### Calculated refractive index at 193 nm, formation energy and band gap of crystals that contain cadmium

I calculated the refractive index at 193 nm, formation energy and band gap of 6 crystals that contain cadmium with r2SCAN+rVV10, using VASP 6.6.1, and the values are collected below. The mean atomic mass is not a calculated result but follows from the formula.

```
crystal,refractive index at 193 nm,mean atomic mass (u),formation energy (eV/atom),band gap (eV)
CdGeSe (P3m1),0.9,88.00,-0.0487,0.0
CdS (rock salt),1.6,72.23,-0.7713,0.7
CsCdF3 (cubic perovskite),1.9,60.46,-2.7784,4.1
RbCdF3 (cubic perovskite),1.8,50.97,-2.7439,3.9
KCdF3 (cubic perovskite),1.7,41.70,-2.7010,3.7
NaCdF3 (cubic perovskite),1.5,38.48,-2.4865,3.2
```

Crystals with a higher refractive index at 193 nm mostly have a larger band gap as well. Compared with NaCdF3, CdS has a higher refractive index at 193 nm (1.6 against 1.5) and still a band gap that is smaller (0.7 eV against 3.2 eV).